Using r2SCAN as implemented in the unnamed code, we computed the elastic constant C12, elastic constant C44 and effective electron mass of 11 crystals of three elements, and the table shows them side by side.

| crystal | C12 (GPa) | C44 (GPa) | electron mass (mₑ) |
|---|---|---|---|
| BeSeO4 (I-4) | -12 | 33.06 | 0.73 |
| NaAgTe (P4/nmm) | 10 | 12.94 | 0.13 |
| CaMgGe (half-Heusler) | 16 | 25.50 | 0.36 |
| In2ICl (P4/mmm) | 20 | 1.58 | 0.37 |
| Mg3TeS2 (P3m1) | 36 | 14.39 | 0.26 |
| Sn2PbO4 (P4_2/mbc) | 52 | 22.36 | 0.28 |
| Al5InP6 (P31m) | 59 | 38.65 | 0.33 |
| AlInP2 (I-42d) | 60 | 55.82 | 0.34 |
| MgGeN2 (P3m1) | 99 | 60.42 | 0.16 |
| ZrSiO4 (F-43m) | 101 | 27.62 | 0.66 |
| Sc5InN6 (P-3m1) | 108 | 130.28 | 0.39 |

Across the table, effective electron masses run from 0.13 mₑ for NaAgTe to 0.73 mₑ for BeSeO4. No clear link between effective electron mass and elastic constant C44 emerges from these rows. A mean effective electron mass of 0.56 mₑ for the 3 crystals that contain oxygen stands against 0.29 mₑ for all the others.